The table below lists the ionisation energy, surface energy, mean nearest-neighbour distance and minimum direct gap of 9 films with (010) faces that contain sulfur, which I calculated with PBE in VASP 6.6.1.

| crystal | crystal structure | film | ionisation energy (eV) | surface energy (J/m²) | mean nearest-neighbour distance (Å) | minimum direct gap (eV) |
|---|---|---|---|---|---|---|
| Sb4Te3S3(010) | C2/m | 8.2 Å | 5.15 | 0.12 | 2.5884 | 1.368 |
| Mg3Zn3Se5S(010) | Cm | 6.2 Å | 5.93 | 0.39 | 2.4412 | 2.338 |
| As2Te2S(010) | C2/m | 7.7 Å | 5.11 | 0.13 | 2.4645 | 0.795 |
| BeCd2Se2S(010) | Imm2 | 6.1 Å | 5.16 | 0.37 | 2.3646 | 1.322 |
| Zn2SeS(010) | Pmc2_1 | 13.7 Å | 5.69 | 0.30 | 2.3760 | 1.658 |
| Zn6Se5S(010) | Cm | 6.0 Å | 5.79 | 0.34 | 2.3947 | 2.022 |
| SnS(010) | Pnma | 4.0 Å | 5.07 | 0.23 | 2.5603 | 1.390 |
| BaSeS(010) | Cc | 4.9 Å | 5.26 | 0.36 | 2.5242 | 1.711 |
| BiSb3Te4S2(010) | Cm | 8.3 Å | 5.05 | 0.18 | 2.6720 | 1.276 |

There was a general tendency for a higher ionisation energy to go with a smaller mean nearest-neighbour distance. This did not hold for Mg3Zn3Se5S(010) compared with BeCd2Se2S(010). With a higher ionisation energy of 5.93 eV against 5.16 eV, Mg3Zn3Se5S(010) still had a larger mean nearest-neighbour distance, 2.4412 Å against 2.3646 Å. The smallest mean nearest-neighbour distance belonged to BeCd2Se2S(010) (2.3646 Å) and the largest mean nearest-neighbour distance to BiSb3Te4S2(010) (2.6720 Å).